# Shear modulus and transverse speed of sound: crystals that contain selenium

Each of the 16 crystals that contain selenium in this table has its shear modulus and transverse speed of sound given, calculated with PBEsol in Quantum ESPRESSO.

\begin{tabular}{lrr}
\hline
crystal & shear modulus (GPa) & transverse speed of sound (km/s) \\
\hline
In2Se3 (Imm2) & 13 & 1.57 \\
Hg4Se3S (P-4m2) & 14 & 1.34 \\
Mg3TeSeS (P3m1) & 14 & 2.13 \\
Hg4SeS3 (P-43m) & 15 & 1.39 \\
Zn2HgTe2Se (I-4m2) & 20 & 1.74 \\
GaHgSbSe (R3m) & 23 & 1.83 \\
Zn4Te2SeS (P3m1) & 26 & 2.18 \\
AuIrSe2 (R-3m) & 29 & 1.67 \\
Zn5TeSe2S2 (I-4m2) & 29 & 2.39 \\
CaPbSe2 (P4/mmm) & 30 & 2.19 \\
Sr3CaSe4 (Pm-3m) & 30 & 2.60 \\
Pb2SeS (P-3m1) & 32 & 1.97 \\
BaYSe2F (P4/mmm) & 33 & 2.55 \\
Ca4Se3S (Pm-3m) & 37 & 3.17 \\
Mg5ZnSe6 (C2/m) & 42 & 3.04 \\
Be2TeSe (I-42d) & 47 & 3.12 \\
\hline
\end{tabular}

Crystals with a higher transverse speed of sound mostly have a higher shear modulus too. Compare Mg3TeSeS and AuIrSe2. The transverse speed of sound of Mg3TeSeS is higher, 2.13 km/s against 1.67 km/s, but its shear modulus is lower: 14 GPa against 29 GPa. Split the table: 4 crystals contain mercury. Their mean transverse speed of sound is 1.57 km/s, against 2.38 km/s for the rest. The transverse speed of sound ranges from 1.34 km/s for Hg4Se3S up to 3.17 km/s for Ca4Se3S. Calculations of this kind do not show whether all of these crystals can be made, and some of them exist only on paper.